## Results for films that contain niobium: surface energy and mean nearest-neighbour distance

We calculated surface energy and mean nearest-neighbour distance for 18 films that contain niobium. The method was MACE-MPA-0 and the program was MACE. The results are collected in the table below.

| crystal | crystal structure | film | surface energy (J/m²) | mean nearest-neighbour distance (Å) |
|---|---|---|---|---|
| LiNbO3(10-11) | R-3 | 17.3 Å | 0.67 | 1.9347 |
| TiNbO4(100) | Cmmm | 16.6 Å | 0.58 | 1.9515 |
| Nb2Cr2CN(110) | P4mm | 4.3 Å | 2.22 | 2.0019 |
| Ta2NbCN2(010) | Amm2 | 4.6 Å | 2.76 | 2.0455 |
| ScNb2VB4(010) | Amm2 | 8.3 Å | 2.73 | 2.0585 |
| NbMoN2(11-20) | P6_3/mmc | 4.4 Å | 2.18 | 2.0749 |
| NbWC(11-20) | P3m1 | 4.6 Å | 2.73 | 2.0767 |
| Nb2CN(11-20) | R-3m | 7.8 Å | 2.13 | 2.1333 |
| TaNbC2(11-20) | R-3m | 9.5 Å | 2.58 | 2.1686 |
| HfNbCN(11-20) | R3m | 4.8 Å | 2.71 | 2.1688 |
| TaNb5N6(10-10) | P-62m | 13.3 Å | 2.45 | 2.1766 |
| Ba2YNbO6(110) | Fm-3m | 11.9 Å | 1.21 | 2.1832 |
| HfNbC2(110) | P4/mmm | 6.9 Å | 1.86 | 2.2379 |
| NbCu(11-20) | NiAs type | 8.0 Å | 0.65 | 2.3823 |
| NbP(110) | I4_1md | 5.9 Å | 1.88 | 2.4619 |
| NbAs(100) | I4_1md | 3.4 Å | 1.64 | 2.5571 |
| TaNbW3(110) | I4mm | 4.6 Å | 2.83 | 2.6412 |
| Nb2Mo3(100) | C2/m | 13.0 Å | 3.02 | 2.6827 |

We find no clear trend connecting mean nearest-neighbour distance and surface energy for these crystals. The mean nearest-neighbour distance is largest for Nb2Mo3(100) (2.6827 Å) and smallest for LiNbO3(10-11) (1.9347 Å).